**Computed work function, mean nearest-neighbour distance and density of states near the Fermi level for films with (111) faces**

Below are 11 films with (111) faces with their work function, mean nearest-neighbour distance and density of states near the Fermi level, each calculated with r2SCAN using the unnamed plane-wave code.

```
crystal        crystal structure                     film  work function (eV)  mean nearest-neighbour distance (Å)  DOS within 0.2 eV of the Fermi level (states/eV per atom)
La3In(111)            Cu3Au type                    5.9 Å                3.11                               3.3254                                                       1.26
Sn(111)                      fcc                   13.9 Å                3.96                               3.2357                                                       0.48
GdPt3(111)            Cu3Au type                    9.4 Å                4.21                               2.8547                                                       0.82
Rb2SbCl6(111)              Fm-3m                   11.7 Å                5.28                               2.7379                                                       0.40
Ta(111)                        –  10 Å, Ta at the surface                3.84                               2.7309                                                       1.07
Ta9Nb2(111)                    –  10 Å, Nb at the surface                3.71                               2.7286                                                       1.10
Ti2Ta9(111)                    –  10 Å, Ti at the surface                3.37                               2.7027                                                       1.34
Cu3Au(111)            Cu3Au type                   12.9 Å                4.87                               2.6002                                                       0.26
Co(111)                      fcc                    8.1 Å                5.11                               2.4113                                                       0.72
CoSi2(111)              fluorite                   12.3 Å                5.15                               2.2811                                                       0.49
YB6(111)                   Pm-3m                   11.7 Å                4.16                               1.8033                                                       0.11
```

In most pairs of crystals, the one with the higher density of states near the Fermi level has the smaller work function. CoSi2(111) runs against this trend. Its density of states near the Fermi level is higher than that of YB6(111) (0.49 states/eV per atom against 0.11 states/eV per atom), yet its work function is larger (5.15 eV against 4.16 eV). The mean work function is 3.64 eV for the 3 crystals that contain tantalum and 4.48 eV for all other entries. No crystal here exceeds Rb2SbCl6(111) in work function (5.28 eV), and none falls below La3In(111) (3.11 eV).